The following 6 crystals of space group P-62m that contain germanium were calculated with PET-OMAD-S, using UPET. For each crystal the table shows the maximum zone-centre phonon frequency without LO shift, lattice parameter c, elastic constant C13 and elastic constant C11.

| crystal | max. phonon at Γ, no LO shift (cm⁻¹) | c (Å) | C13 (GPa) | C11 (GPa) |
|---|---|---|---|---|
| PdWGe | 295 | 3.883 | 191 | 319.7 |
| PdMoGe | 288 | 3.866 | 171 | 297.6 |
| Pt6Si2Ge | 383 | 3.485 | 188 | 234.5 |
| YGaGe | 224 | 4.090 | 48 | 94.3 |
| CaAgGe | 218 | 4.408 | 50 | 92.7 |
| CaInGe | 190 | 4.529 | 37 | 71.0 |

Pt6Si2Ge has the highest maximum zone-centre phonon frequency without LO shift in the table (383 cm⁻¹), and CaInGe the lowest (190 cm⁻¹). Crystals with a larger lattice parameter c mostly have a lower maximum zone-centre phonon frequency without LO shift, though this is a tendency and not a strict rule. Compare PdWGe with PdMoGe. Although PdWGe has the larger lattice parameter c (3.883 Å versus 3.866 Å), its maximum zone-centre phonon frequency without LO shift of 295 cm⁻¹ is higher than the 288 cm⁻¹ of PdMoGe.